For each of 15 crystals of space group P-3m1, the elastic constant C13 and volume per atom were calculated with EAM, using LAMMPS, and are entered in the table.

| crystal | C13 (GPa) | volume per atom (Å³) |
|---|---|---|
| Fe5Ni | 57.0 | 11.670 |
| Fe8Ni3Cu | 68.0 | 11.529 |
| Fe8Ni3Pt | 75.8 | 11.672 |
| Ni5Pd | 81.6 | 11.764 |
| NiCu2Ag | 83.4 | 13.360 |
| Fe3Co2Ni | 86.9 | 11.422 |
| FeNi4Pd | 89.1 | 11.835 |
| Cu5Pt | 90.0 | 12.178 |
| FePd | 90.8 | 13.422 |
| NiPd | 95.8 | 13.153 |
| Co2NiW3 | 102.3 | 14.180 |
| Fe3Co2Pd | 110.1 | 11.949 |
| Co2Ni9Pt | 114.8 | 11.068 |
| Co5Pd | 125.8 | 11.887 |
| Fe3Co2Pt | 139.4 | 11.472 |

- The largest volume per atom in the table is that of Co2NiW3 (14.180 Å³), the smallest that of Co2Ni9Pt (11.068 Å³).
- No clear trend links the elastic constant C13 to the volume per atom here.
- Similar volume per atom, different elastic constant C13: Fe3Co2Ni has 11.422 Å³ and 86.9 GPa, Fe3Co2Pt has 11.472 Å³ and 139.4 GPa.
- Replacing one element by the next one down its group does not change the volume per atom in one direction: Fe3Co2Ni 11.422 Å³, Fe3Co2Pd 11.949 Å³, Fe3Co2Pt 11.472 Å³.